**Density of states near the Fermi level, surface energy and mean nearest-neighbour distance of films with (11-20) faces**

The following table summarizes the density of states near the Fermi level, surface energy and mean nearest-neighbour distance of 8 films with (11-20) faces, as calculated with SIESTA at the PBE level.

| crystal | crystal structure | film | DOS within 0.2 eV of the Fermi level (states/eV per atom) | surface energy (J/m²) | mean nearest-neighbour distance (Å) |
|---|---|---|---|---|---|
| FeNi(11-20) | WC type | 7.4 Å | 1.03 | 2.591 | 2.443 |
| Ti2O(11-20) | CdI2 type | 8.9 Å | 0.79 | 2.329 | 2.060 |
| CoNiSi2Ge2(11-20) | R3m | 3.9 Å | 0.59 | 1.200 | 2.343 |
| MoN(11-20) | WC type | 5.7 Å | 0.49 | 1.991 | 2.097 |
| Sc2Te2Se(11-20) | P-6m2 | 6.5 Å | 0.39 | 0.591 | 2.728 |
| NiSnAs2(11-20) | R3m | 6.0 Å | 0.34 | 0.541 | 2.386 |
| Ca2N(11-20) | R-3m | 8.9 Å | 0.25 | 1.015 | 2.289 |
| ZnSnN2(11-20) | P-6m2 | 3.7 Å | 0.23 | 0.959 | 2.069 |

In most cases, the density of states near the Fermi level is higher where the surface energy is higher. A deviation is observed for Ca2N(11-20) compared with Sc2Te2Se(11-20). Its surface energy is higher (1.015 J/m² against 0.591 J/m²), but its density of states near the Fermi level (0.25 states/eV per atom) is lower than that of Sc2Te2Se(11-20) (0.39 states/eV per atom). The highest density of states near the Fermi level in the table is found for FeNi(11-20) (1.03 states/eV per atom), and the lowest for ZnSnN2(11-20) (0.23 states/eV per atom). A mean density of states near the Fermi level of 0.32 states/eV per atom is obtained for the 3 crystals that contain nitrogen, and one of 0.63 states/eV per atom for the remaining crystals.